# Results for crystals with the rutile structure: lattice parameter a and minimum optical phonon frequency

The following table lists 10 crystals with the rutile structure together with their lattice parameter a and minimum optical phonon frequency, values that were obtained from LDA calculations carried out in SIESTA.

\begin{tabular}{lrr}
\hline
crystal & a (Å) & min. optical phonon at Γ (cm⁻¹) \\
\hline
RhO2 & 4.43 & 126.7 \\
GeO2 & 4.40 & 104.3 \\
PdF2 & 4.70 & 48.6 \\
Li2O & 4.23 & 145.4 \\
SiO2 & 4.15 & 197.0 \\
OsO2 & 4.42 & 156.9 \\
Na2O & 5.14 & 58.1 \\
VO2 & 4.51 & -170.5 \\
PbO2 & 4.98 & -86.8 \\
CoF2 & 4.59 & 42.8 \\
\hline
\end{tabular}

Broadly speaking, the lattice parameter a falls as the minimum optical phonon frequency rises in this set, so that crystals with a higher minimum optical phonon frequency mostly show a smaller lattice parameter a. Na2O runs against this tendency: its minimum optical phonon frequency of 58.1 cm⁻¹ is higher than that of VO2 (-170.5 cm⁻¹), yet its lattice parameter a, 5.14 Å, is larger than the 4.51 Å found for VO2. Within this set, Na2O has the largest lattice parameter a, at 5.14 Å, whereas SiO2 has the smallest lattice parameter a, at 4.15 Å. Where the table of phonon frequencies contains a negative value, this stands for an imaginary frequency. A structure with such a mode is not stable in the form in which it was calculated.